### Table of volume per atom, net spin moment per atom and band gap on the k-point mesh: crystals of space group R-3m

PBE+U calculations in VASP gave the volume per atom, net spin moment per atom and band gap on the k-point mesh listed here for 11 crystals of space group R-3m. Gaps under 0.1 eV are given as zero. Mean atomic mass comes from the formula, not from the calculations.

```
crystal      mean atomic mass (u)  volume per atom (Å³)  net moment per atom (μB)  gap on the k-point mesh (eV)
KMn2O3                      32.83                  17.3                       1.3                           0.2
RbMn2O3                     40.56                  18.3                       1.3                           0.2
CsMn2O3                     48.46                  19.6                       1.3                           0.2
Li4Co3RuO8                  27.10                   9.3                       0.7                           0.0
Cr3GaCu2O8                  34.34                  10.8                       0.5                           0.0
V3NiAg2O8                   39.66                  12.0                       0.4                           0.9
Cs4MgNi3F12                 48.00                  16.3                       0.3                           5.4
Eu2Mn5Al12                  47.49                  16.8                       0.2                           0.0
Cs2LiMn3F12                 36.98                  16.1                       0.2                           1.6
Li2Co3SbO8                  31.46                  10.0                       0.0                           2.1
Eu4ZrAl15                   55.19                  20.2                       0.0                           0.0
```

Sorting by volume per atom gives no clear order in net spin moment per atom. Mean net spin moment per atom: 0.8 μB for the 7 crystals that contain oxygen, 0.2 μB for the rest.